## Electron affinity and minimum direct gap of films with (11-20) faces

The electron affinity and minimum direct gap given here for 6 films with (11-20) faces come from RPBE calculations in SIESTA 5.4.2. Structures had been relaxed with PBEsol before these calculations.

| crystal | crystal structure | film | electron affinity (eV) | minimum direct gap (eV) |
|---|---|---|---|---|
| GaInN2(11-20) | P3m1 | 10.1 Å | 4.172 | 0.917 |
| LiGaTe2(11-20) | R3m | 6.5 Å | 4.084 | 1.102 |
| GeTe(11-20) | R3m | 10.4 Å | 3.859 | 0.655 |
| Ga4InSb5(11-20) | R3m | 4.4 Å | 3.442 | 1.446 |
| Y2AlInN4(11-20) | P3m1 | 5.4 Å | 2.382 | 1.102 |
| NaScO2(11-20) | R-3m | 7.9 Å | 0.752 | 3.199 |

A larger minimum direct gap tends to go with a smaller electron affinity. The tendency fails for GaInN2(11-20) compared with GeTe(11-20): minimum direct gap 0.917 eV against 0.655 eV, yet electron affinity 4.172 eV against 3.859 eV, so its electron affinity is larger despite its larger minimum direct gap. The minimum direct gap is largest for NaScO2(11-20) and smallest for GeTe(11-20), at 3.199 eV and 0.655 eV.